# Calculated values of formation energy and density of states near the Fermi level for crystals of four elements

Listed below are the formation energy and density of states near the Fermi level of 11 crystals of four elements, as calculated with PBEsol in VASP.

```
crystal             formation energy (eV/atom)  DOS within 0.2 eV of the Fermi level (states/eV per atom)
Sr2ZrVO6 (P4/mmm)                      -3.0696                                                       0.29
MnPd2Pt2Ru3 (Pmmm)                      0.0103                                                       1.21
SrAg4SbP (R3m)                         -0.2902                                                       0.16
Au4SiPbP4 (Amm2)                       -0.0381                                                       0.27
MgCu3HgS5 (R3m)                        -0.3830                                                       0.58
CdCoSi2As2 (R3m)                        0.0722                                                       0.55
LaCuPO (R-3m)                          -1.7866                                                       0.47
Mg2MoC2F (P-6m2)                       -0.6364                                                       0.55
NbW2CN2 (Cm)                           -0.6854                                                       0.30
Li2FeCoO4 (I-4m2)                      -1.5378                                                       0.63
Zr2HfMoN4 (C2/m)                       -1.6112                                                       0.21
```

Values of the formation energy range from -3.0696 eV/atom for Sr2ZrVO6 to 0.0722 eV/atom for CdCoSi2As2. When the crystals are compared by density of states near the Fermi level, no consistent pattern in the formation energy emerges. When the table is divided into the 3 crystals that contain oxygen and the others, mean formation energies of -2.1313 eV/atom and -0.4452 eV/atom are found, respectively.